This table holds calculated values of surface energy, ionisation energy, electron affinity and band gap for 12 films with (11-20) faces. The calculations used PBE+D3(BJ) and were run in SIESTA.

\begin{tabular}{lrrrrrr}
\hline
crystal & crystal structure & film & surface energy (J/m²) & ionisation energy (eV) & electron affinity (eV) & band gap (eV) \\
\hline
Ba2SO(11-20) & R-3m & 8.3 Å & 0.7 & 3.1 & 0.52 & 2.567 \\
KCaCO3F(11-20) & P-6m2 & 5.1 Å & 0.7 & 5.5 & 1.05 & 4.414 \\
Li3As(11-20) & P6/mmm & 4.5 Å & 0.6 & 3.2 & 1.99 & 1.236 \\
HgCdTe2(11-20) & R3m & 4.6 Å & 0.4 & 5.1 & 3.24 & 1.875 \\
CdSe(11-20) & wurtzite & 4.3 Å & 0.4 & 6.0 & 3.66 & 2.343 \\
CsRbH2(11-20) & R-3m & 11.0 Å & 0.3 & 2.7 & 0.62 & 2.062 \\
In2AsP(11-20) & R3m & 8.6 Å & 0.7 & 4.9 & 3.80 & 1.135 \\
LuCuIN(11-20) & P3m1 & 3.7 Å & 0.9 & 4.0 & 2.10 & 1.944 \\
Cd2SeS(11-20) & P3m1 & 8.6 Å & 0.5 & 6.1 & 4.19 & 1.870 \\
GaInSb2(11-20) & P3m1 & 6.7 Å & 0.5 & 4.8 & 4.14 & 0.612 \\
CdHgS2(11-20) & P3m1 & 6.3 Å & 0.5 & 5.9 & 4.11 & 1.830 \\
AlGaSbAs(11-20) & P3m1 & 8.4 Å & 0.7 & 4.9 & 3.71 & 1.209 \\
\hline
\end{tabular}

The table shows a tendency for the electron affinity to drop as the band gap rises. CdSe(11-20) and Li3As(11-20) go against this tendency. CdSe(11-20) has the larger band gap (2.343 eV against 1.236 eV), yet its electron affinity, 3.66 eV, is larger than that of Li3As(11-20), 1.99 eV. Crystals that contain arsenic (3 in the table) reach a mean band gap of 1.193 eV, compared with 2.169 eV for the rest. The band gap spans from 0.612 eV for GaInSb2(11-20) to 4.414 eV for KCaCO3F(11-20).